# Results for crystals of space group P4/mmm: volume per atom, lattice parameter c and basal-plane product of resistivity and mean free path

For 6 crystals of space group P4/mmm, volume per atom, lattice parameter c and basal-plane product of resistivity and mean free path were calculated with LDA using SIESTA. The results are given below.

```
crystal  volume per atom (Å³)   c (Å)  basal-plane product of resistivity and mean free path (×10⁻¹⁶ Ω m²)
ZnPd                   13.170  3.2759                                                                 14.0
AuPd                   15.266  3.8205                                                                  8.0
PdPt                   14.419  3.8427                                                                  4.0
IrW                    14.499  3.8727                                                                  7.2
TiAl                   15.383  4.0140                                                                  7.8
AgAu                   16.298  4.0560                                                                  8.6
```

Basal-plane product of resistivity and mean free path and lattice parameter c show no consistent connection in these data. The basal-plane product of resistivity and mean free path ranges from 4.0 ×10⁻¹⁶ Ω m² for PdPt to 14.0 ×10⁻¹⁶ Ω m² for ZnPd.